# The calculated quasiparticle mass enhancement, maximum instantaneous d-shell moment and maximum lasting d-shell moment of a set of crystals that contain antimony

Using PBEsol+DMFT in w2dynamics 1.1.5 on the bands of Quantum ESPRESSO 7.5, we calculated the quasiparticle mass enhancement, maximum instantaneous d-shell moment and maximum lasting d-shell moment of 19 crystals that contain antimony, and the results are collected in the table below. Each structure had first been relaxed with r2SCAN, a separate method from that used for the calculations themselves. DMFT describes the paramagnet at 600 K.

| crystal | structure | mass enhancement | max. instantaneous moment of a d shell (μB) | max. lasting moment of a d shell (μB) |
|---|---|---|---|---|
| FeSb | P6/mmm | 3.46 | 2.206 | 1.579 |
| Sr2NiCuSb2 | P-6m2 | 1.78 | 0.937 | 0.304 |
| In2Ni3Sb | P6/mmm | 1.26 | 0.972 | 0.073 |
| Ni4Sn2BiSb | I4/mmm | 1.23 | 0.959 | 0.064 |
| Ti2CuSb3 | P-4m2 | 1.21 | 1.665 | 0.241 |
| V3Rh12Sb | Im-3m | 1.19 | 1.857 | 0.177 |
| MgNiSb | half-Heusler | 1.19 | 0.903 | 0.057 |
| VRh6Sb | P4/mmm | 1.18 | 1.843 | 0.153 |
| Rh3Sb | Cu3Au type | 1.17 | 1.226 | 0.033 |
| InNiSb | half-Heusler | 1.17 | 0.953 | 0.039 |
| VRh12Sb3 | Im-3m | 1.16 | 1.822 | 0.043 |
| NiSnSb | half-Heusler | 1.14 | 0.959 | 0.062 |
| Nb6AlSb | Pm-3 | 1.13 | 1.742 | 0.172 |
| Nb3Sb | Pm-3n | 1.11 | 1.738 | 0.049 |
| NiAuSnSb | P3m1 | 1.11 | 0.952 | 0.054 |
| NaLuRhSb | P-43m | 1.05 | 1.129 | 0.057 |
| VSb3N5 | Cm | 1.02 | 1.584 | 0.044 |
| Cu3SbS4 | P1 | 1.00 | 0.417 | 0.019 |
| Cu3SbS4 | Pmm2 | 1.00 | 0.368 | 0.010 |

A larger maximum lasting d-shell moment tends to go with a larger quasiparticle mass enhancement in this table. The comparison of NaLuRhSb with Rh3Sb goes against the trend. With 0.057 μB to 0.033 μB, NaLuRhSb has the larger maximum lasting d-shell moment, but with 1.05 to 1.17, its quasiparticle mass enhancement is the smaller of the two.

Not all of these crystals have necessarily been made, and calculations like these cannot show whether they can be. Some exist only in theory.